### Crystals of space group C2: band gaps

We calculated the band gaps of 15 crystals of space group C2. The method was WC, and the program was Quantum ESPRESSO. The atomic positions and cell shapes were taken from a prior PBEsol relaxation. The mean atomic mass is given for reference. It is obtained from the formula, not from the calculations.

\begin{tabular}{lrr}
\hline
crystal & mean atomic mass (u) & band gap (eV) \\
\hline
B3AsO6 & 20.3 & 4.6 \\
Na5LiBr2Cl4 & 35.3 & 4.5 \\
B3SbO6 & 25.0 & 3.9 \\
B3BiO6 & 33.7 & 3.9 \\
Y2TaNbO8 & 48.3 & 3.6 \\
Si2SnO6 & 30.1 & 3.4 \\
Y4TaNb2SbO16 & 45.8 & 3.3 \\
Si2Ge3SnN8 & 36.1 & 1.9 \\
ZrSnSe2S2 & 72.0 & 0.9 \\
Ge3Sn3N8 & 49.0 & 0.5 \\
ZnCdHg4Te6 & 145.5 & 0.4 \\
Na4IrRuO6 & 40.1 & 0.2 \\
Ga2In4Sb3As3 & 99.1 & 0.0 \\
CdSn2TeSe2 & 105.9 & 0.0 \\
Ga2In4Sb3As2P & 95.4 & 0.0 \\
\hline
\end{tabular}

Crystals with a higher mean atomic mass tend to have a smaller band gap. The trend is not strict. An example against the trend is Y2TaNbO8. Its mean atomic mass of 48.3 u exceeds the 36.1 u of Si2Ge3SnN8. Its band gap of 3.6 eV is nonetheless larger than that of Si2Ge3SnN8, which is 1.9 eV. ZrSnSe2S2 and Na4IrRuO6 likewise depart from the tendency. Of the two, ZrSnSe2S2 has the higher mean atomic mass (72.0 u against 40.1 u). Its band gap (0.9 eV) is still larger than that of Na4IrRuO6 (0.2 eV). Compare Y2TaNbO8 and Ge3Sn3N8. Their mean atomic masses are 48.3 u and 49.0 u, nearly equal. Their band gaps are 3.6 eV and 0.5 eV, clearly different.